Take 13 crystals that contain aluminium. Their densities of states near the Fermi level, as listed below, were obtained from HSE06 calculations in the unnamed plane-wave code. All structures had already been relaxed with r2SCAN. The values here were calculated on those structures. The mean atomic mass is not a calculated result. It follows directly from the formula.

```
crystal,structure,DOS within 0.2 eV of the Fermi level (states/eV per atom),mean atomic mass (u)
Al5Fe3,P4/mmm,0.200,37.8
Ti2AlN,P6_3/mmc,0.364,34.2
TiAl2Pt,P4/mmm,0.283,74.2
Y6Al2N,Fm-3m,0.706,66.8
Ti2AlC,R3m,0.250,33.7
Al3Ni2,P-3m1,0.202,39.7
Ti3Al2RuN2,P3m1,0.403,40.8
V5Al,Cmmm,0.592,46.9
Hf2AlN,P6_3/mmc,0.307,99.5
Nb2AlN,P6_3/mmc,0.215,56.7
Y6Al2C,Fm-3m,0.610,66.6
AlNiCu2,P4/mmm,0.321,53.2
Al3AuRu2,P4/mmm,0.171,80.0
```

Does the mean atomic mass follow the density of states near the Fermi level? In this table, not in any clear way. Y6Al2N has the highest density of states near the Fermi level here, 0.706 states/eV per atom. Al3AuRu2 has the lowest, 0.171 states/eV per atom.